Listed below are 13 crystals that contain mercury with their volume per atom and density, calculated in CP2K 2026.2 at the LDA level. The mean atomic mass requires no calculation. It is fixed by the formula.

```
crystal,structure,volume per atom (Å³),mean atomic mass (u),density (g/cm³)
Hg2TeSe,P-4m2,31.0,151.9,8.1
Hg3SiTe,Pmmm,24.0,151.5,10.5
HgCdTe2,R-3m,26.7,142.1,8.8
Cd3Hg3Te5Se,P3m1,32.8,138.0,7.0
MgHg2Te2Se,P3m1,31.5,126.6,6.7
HgS,wurtzite,24.8,116.3,7.8
Cd2Hg8TeSeS8,Pm,25.9,114.6,7.4
Y2ZnHg,Heusler,22.5,110.9,8.2
Zn5HgTe6,Cm,28.3,107.8,6.3
Cd4HgSe5,P3m1,27.7,104.5,6.3
ZnCdHgSe3,Imm2,25.7,102.5,6.6
ZnHgSeS,P3m1,23.2,94.3,6.8
Cs2HgF4,I4/mmm,20.9,77.5,6.2
```

In the table, the density of Hg3SiTe (10.5 g/cm³) is the highest, and that of Cs2HgF4 (6.2 g/cm³) the lowest. Ordering the crystals by mean atomic mass shows that the density is generally higher where the mean atomic mass is higher. Compared with Y2ZnHg, Cd3Hg3Te5Se has a higher mean atomic mass (138.0 u against 110.9 u) but a density that is lower (7.0 g/cm³ against 8.2 g/cm³). This pair runs against the tendency. Although the atoms of Cd3Hg3Te5Se are heavier than those of Y2ZnHg, Cd3Hg3Te5Se is the less dense crystal. The reason is the volume per atom, 32.8 Å³ for Cd3Hg3Te5Se and 22.5 Å³ for Y2ZnHg. Density is mean atomic mass divided by this volume. The mean atomic mass of Hg2TeSe, 151.9 u, is close to that of Hg3SiTe, 151.5 u. Their densities differ clearly: 8.1 g/cm³ against 10.5 g/cm³. Volumes from LDA tend to be slightly below measured values. The densities are correspondingly slightly too high.